### Distance to the site's neighbours, maximum gap near the Fermi level and change in volume per atom for a set of point defects in crystals that contain selenium

This table gives the distance to the site's neighbours, maximum gap near the Fermi level and change in volume per atom for 9 point defects in crystals that contain selenium. The values come from calculations with r2SCAN+D3(BJ), done in the unnamed code.

| crystal | crystal structure | defect | mean distance to neighbours (Å) | max. gap near the Fermi level (eV) | change in volume (%) |
|---|---|---|---|---|---|
| Cu2ZnSnSe4 | I-4 | Al-doped, cell of 32 atoms | 2.417 | 0.41 | 2.2 |
| Mg2Cd3Te3Se2 | Cm | Br-doped, cell of 30 atoms | 2.874 | 1.53 | 0.4 |
| MoSe2 | P6_3/mmc | Si-doped, cell of 24 atoms | 2.388 | 0.43 | 0.0 |
| Ga8Se5S3 | P3m1 | P-doped, cell of 48 atoms | 2.320 | 0.95 | -0.5 |
| SnSeS | P3m1 | P-doped, cell of 36 atoms | 2.583 | 0.22 | -0.7 |
| Sb2Te2Se | R-3m | S-doped, cell of 35 atoms | 2.671 | 0.27 | -1.1 |
| HfSe2 | CdI2 type | Ti-doped, cell of 27 atoms | 2.586 | 0.58 | -1.3 |
| InSe | R3m | 12.5% Al | 2.504 | 0.99 | -2.1 |
| Se | P3_121 | 5.56% Al | 2.494 | 0.42 | -7.4 |

The distance to the site's neighbours ranges from 2.320 Å for P-doped Ga8Se5S3 to 2.874 Å for Br-doped Mg2Cd3Te3Se2. The data give no clear trend between the change in volume per atom and the distance to the site's neighbours.